Here are 8 sheets that contain sulfur with their minimum direct gap and electron affinity. Every value was computed with TPSS, and the runs were done in VASP. The crystal structures were relaxed beforehand with PBE+D3(BJ).

| crystal | form | minimum direct gap (eV) | electron affinity (eV) |
|---|---|---|---|
| ZrSnS4 | 2 layers | 1.016 | 6.351 |
| SnS2 | 4 layers | 1.635 | 5.319 |
| ZrHf2S6 | 2 layers | 1.278 | 5.289 |
| SnSeS | single layer | 1.167 | 5.181 |
| In2SeS | 2 layers | 1.392 | 4.465 |
| MoS2 | 5 layers | 1.728 | 4.384 |
| WMoS4 | single layer | 1.814 | 4.037 |
| WSeS | single layer | 1.707 | 3.687 |

On the whole, the electron affinity and the minimum direct gap run against each other: where the electron affinity is larger, the minimum direct gap tends to be smaller. Compare SnS2 with SnSeS: the electron affinity is larger for SnS2 (5.319 eV against 5.181 eV), while the minimum direct gap is larger (1.635 eV against 1.167 eV). The mean electron affinity is 5.617 eV among the 3 crystals that contain tin and 4.372 eV among the rest.